Gallium-doped crystals and their calculated change in volume per atom and distance to the site's neighbours

Calculations with r2SCAN in the unnamed plane-wave code supply the change in volume per atom and distance to the site's neighbours of the 9 gallium-doped crystals shown below.

| crystal | crystal structure | defect | change in volume (%) | mean distance to neighbours (Å) |
|---|---|---|---|---|
| NbB | Cmcm | Ga-doped, cell of 28 atoms | 3.12 | 2.111 |
| ZnS | P6_3mc | Ga-doped, cell of 32 atoms | 1.45 | 2.436 |
| FeNi3 | Cu3Au type | Ga-doped, cell of 32 atoms | 0.87 | 2.522 |
| ZnCuAgSnTe4 | I-4 | Ga-doped, cell of 40 atoms | 0.57 | 2.678 |
| Sr3Ti2O7 | I4/mmm | Ga-doped, cell of 48 atoms | 0.02 | 1.982 |
| Si | Ia-3 | Ga-doped, cell of 64 atoms | 0.01 | 2.435 |
| MgCu3Se2S2 | P3m1 | Ga-doped, cell of 32 atoms | -0.75 | 2.294 |
| In2S3 | R-3c | Ga-doped, cell of 30 atoms | -1.58 | 2.513 |
| InN | zinc blende | Ga-doped, cell of 32 atoms | -1.93 | 1.983 |

Comparison of the change in volume per atom with the distance to the site's neighbours reveals no consistent tendency in either direction. The largest distance to the site's neighbours in the table belongs to Ga-doped ZnCuAgSnTe4 (2.678 Å). The smallest is that of Ga-doped Sr3Ti2O7 (1.982 Å).